Properties of films that contain sulfur: ionisation energy, band gap and electron affinity

The following entries cover 8 films that contain sulfur. Their ionisation energy, band gap and electron affinity are calculated values, obtained with HSE06@PBE in GPAW 26.7.0. Structural relaxation had been carried out earlier with PBE.

| crystal | crystal structure | film | ionisation energy (eV) | band gap (eV) | electron affinity (eV) |
|---|---|---|---|---|---|
| In2S3(10-11) | R-3c | 8.2 Å | 7.3 | 2.2 | 5.16 |
| Na3AsS4(001) | P-42_1c | 7.2 Å | 7.0 | 3.3 | 3.68 |
| Zn6Cd2S7O(11-20) | – | 8 Å, O at the surface | 6.9 | 3.1 | 3.78 |
| Hf2S3O(001) | P2_1 | 6.6 Å | 6.5 | 2.7 | 3.82 |
| Cd2HgSeS2(11-20) | P3m1 | 8.5 Å | 6.4 | 2.0 | 4.42 |
| CsGaS2(001) | C2/c | 11.0 Å | 6.0 | 3.7 | 2.32 |
| Mg4ZnS5(100) | C2/m | 15.9 Å | 5.8 | 2.3 | 3.43 |
| SnPbSeS(11-20) | R3m | 10.7 Å | 4.8 | 1.0 | 3.80 |

The band gap ranges from 1.0 eV for SnPbSeS(11-20) to 3.7 eV for CsGaS2(001). On the whole, the electron affinity is smaller where the band gap is larger. One exception is In2S3(10-11): its band gap of 2.2 eV is larger than the 1.0 eV of SnPbSeS(11-20), but its electron affinity, 5.16 eV, is larger than that of SnPbSeS(11-20), 3.80 eV. Another exception concerns Zn6Cd2S7O(11-20) and Mg4ZnS5(100). Of the two, Zn6Cd2S7O(11-20) has the larger band gap, 3.1 eV as opposed to 2.3 eV, whereas its electron affinity is larger: 3.78 eV for Zn6Cd2S7O(11-20) and 3.43 eV for Mg4ZnS5(100).